### Table of mean nearest-neighbour distance, minimum direct gap and electron affinity for films that contain sulfur

Each row is one of 18 films that contain sulfur. The columns hold mean nearest-neighbour distance, minimum direct gap and electron affinity. The values come from PBEsol calculations run in VASP.

| crystal | crystal structure | film | mean nearest-neighbour distance (Å) | minimum direct gap (eV) | electron affinity (eV) |
|---|---|---|---|---|---|
| Zr3Sn3Se2S10(110) | – | 8 Å, Se at the surface | 2.4562 | 0.7 | 5.33 |
| SnSeS(110) | Imma | 10.6 Å | 2.5663 | 0.5 | 5.30 |
| HgS(110) | zinc blende | 10.4 Å | 2.4993 | 0.5 | 5.01 |
| InS(001) | Pnnm | 5.9 Å | 2.4310 | 1.0 | 4.75 |
| CdHgTeS(11-20) | R3m | 6.6 Å | 2.5643 | 1.0 | 4.38 |
| ZnHgSeS(11-20) | P3m1 | 8.0 Å | 2.3823 | 1.3 | 4.37 |
| Hg5Se4S(11-20) | R3m | 4.3 Å | 2.5468 | 1.1 | 4.22 |
| Pb6SeS5(10-10) | P-3m1 | 7.3 Å | 2.7194 | 1.0 | 4.20 |
| Sn2Pb3Se4S(11-20) | R3m | 6.4 Å | 2.6909 | 0.4 | 4.04 |
| Mg3Hg2SeS4(11-20) | R3m | 6.2 Å | 2.4406 | 1.7 | 3.94 |
| Pb2TeS(010) | C2/m | 17.6 Å | 2.8641 | 0.8 | 3.92 |
| MgCdS2(11-20) | – | 8 Å, S at the surface | 2.4166 | 2.4 | 3.91 |
| MgCdTeS(11-20) | P3m1 | 6.5 Å | 2.5060 | 2.1 | 3.76 |
| PbS(001) | rock salt | 9.0 Å | 2.8543 | 0.9 | 3.56 |
| Zn2CdSeS2(100) | Imm2 | 3.9 Å | 2.2968 | 2.3 | 3.49 |
| K4TeC4S3N4(010) | – | 13 Å, Te at the surface | 1.7331 | 3.6 | 2.02 |
| Na4SeS(101) | P4/mmm | 7.7 Å | 2.8166 | 2.2 | 1.81 |
| K2S(111) | antifluorite | 8.5 Å | 3.1747 | 2.2 | 1.14 |

The minimum direct gaps mostly run against the electron affinities. A crystal with a larger electron affinity usually has a smaller minimum direct gap. InS(001) and Sn2Pb3Se4S(11-20) run against this tendency. The electron affinity of InS(001) is larger, at 4.75 eV against 4.04 eV. Yet its minimum direct gap is larger, at 1.0 eV against 0.4 eV. ZnHgSeS(11-20) and Pb2TeS(010) are a further exception. ZnHgSeS(11-20) has the larger electron affinity, at 4.37 eV against 3.92 eV. Its minimum direct gap is still larger, at 1.3 eV against 0.8 eV. The mean minimum direct gap is 0.5 eV for the 3 crystals that contain tin. For the remaining crystals it is 1.6 eV. The minimum direct gap ranges from 0.4 eV for Sn2Pb3Se4S(11-20) to 3.6 eV for K4TeC4S3N4(010).